# Volume per atom, band gap on the k-point mesh and formation energy of crystals of space group C2/m

Listed are 11 crystals of space group C2/m with their volume per atom, band gap on the k-point mesh and formation energy, as calculated with PBE+U in VASP 6.6.1. Gaps under 0.1 eV are given as zero. The mean atomic mass is derived from the formula rather than computed.

```
crystal       mean atomic mass (u)  volume per atom (Å³)  gap on the k-point mesh (eV)  formation energy (eV/atom)
Gd2Tb6Ir5C12                 94.93                 15.30                          0.00                       -0.35
Gd3FeSi3                     87.41                 20.40                          0.00                       -0.69
Cr3CoAg3O8                   44.43                 12.87                          0.66                       -1.54
Na2FeS2O6                    23.81                 12.86                          4.40                       -1.86
V3CoHgO10                    38.16                 15.96                          0.64                       -1.86
Li3Ni2SbO6                   29.66                  9.63                          2.83                       -1.93
Ca2Co3O5                     33.70                 11.96                          1.91                       -1.99
V4PbO8                       41.46                 14.58                          0.91                       -2.30
CsNi2P6O18                   26.82                 14.73                          0.00                       -2.42
La2Mn2SnO9                   46.46                 13.23                          1.00                       -2.58
Li6V2NiF18                   20.15                 11.85                          0.32                       -2.88
```

The band gap on the k-point mesh and the volume per atom largely run against each other: a larger band gap on the k-point mesh usually comes with a smaller volume per atom. An exception: the band gap on the k-point mesh of La2Mn2SnO9 is larger than that of Li6V2NiF18 (1.00 eV against 0.32 eV), whereas its volume per atom is larger (13.23 Å³ against 11.85 Å³). Separating the 8 crystals that contain oxygen gives a mean band gap on the k-point mesh of 1.54 eV for them and 0.11 eV for the rest.